The table lists the mean nearest-neighbour distance and electron affinity of 15 sheets that contain oxygen, all calculated with PBE+D3(BJ) in Quantum ESPRESSO 7.5.

```
crystal,form,mean nearest-neighbour distance (Å),electron affinity (eV)
In2Cd2O5,single layer,2.2439,6.789
LiClO4,single layer,1.5595,2.053
LaIO,2 layers,2.7528,3.123
Tl2O,2 layers,2.5554,3.724
LiIO4,single layer,1.8363,5.965
BiIO,2 layers,2.6918,4.682
BiClO,2 layers,2.5725,4.777
CuSiO3,2 layers,1.7011,5.684
PbO,3 layers,2.2525,2.474
CdBiClO2,single layer,2.2315,3.726
Si2CO2,3 layers,1.7161,4.437
AlClO,3 layers,2.0173,2.112
InClO,single layer,2.2796,4.992
AgNO2,3 layers,1.4768,5.691
Ge2CO2,5 layers,1.8460,5.987
```

The mean nearest-neighbour distance does not follow the electron affinity in any clear way within this set. Of all entries, In2Cd2O5 shows the largest electron affinity and LiClO4 the smallest electron affinity.